**Formation energy, volume per atom and density for a set of crystals of space group R3m**

For 11 crystals of space group R3m, formation energy, volume per atom and density were calculated with LDA using CP2K. The results are given below.

```
crystal,formation energy (eV/atom),volume per atom (Å³),density (g/cm³)
Sc2Al2GaN5,-1.58,11.849,3.97
MgPbSeS,-0.92,22.356,6.36
GaInSe2,-0.51,25.905,5.49
B2PN,-0.49,8.523,3.24
InTlS3,-0.44,21.504,6.42
AlBiTeSe2,-0.42,25.785,6.72
In2SnTe2Se2,-0.36,27.028,6.68
Ga5AsP3N,-0.31,18.451,4.77
SnBi2Te2Se2,-0.26,29.453,7.65
HgPb3Se4,-0.22,33.397,7.07
Ge3Sn3C2,0.71,20.196,6.15
```

HgPb3Se4 has the largest volume per atom, at 33.397 Å³. B2PN has the smallest, at 8.523 Å³. Where the density is higher, the volume per atom is usually larger too.

InTlS3 and GaInSe2 do not follow this tendency. InTlS3 has the higher density (6.42 g/cm³ against 5.49 g/cm³), but its volume per atom is smaller (21.504 Å³ against 25.905 Å³). Dividing the mean atomic mass (in u) by the volume per atom (in Å³) gives the density in u/Å³. A factor of 1.6605 converts this to g/cm³. Mean volume per atom: 12.941 Å³ for the 3 crystals that contain nitrogen, 25.703 Å³ for the remaining ones.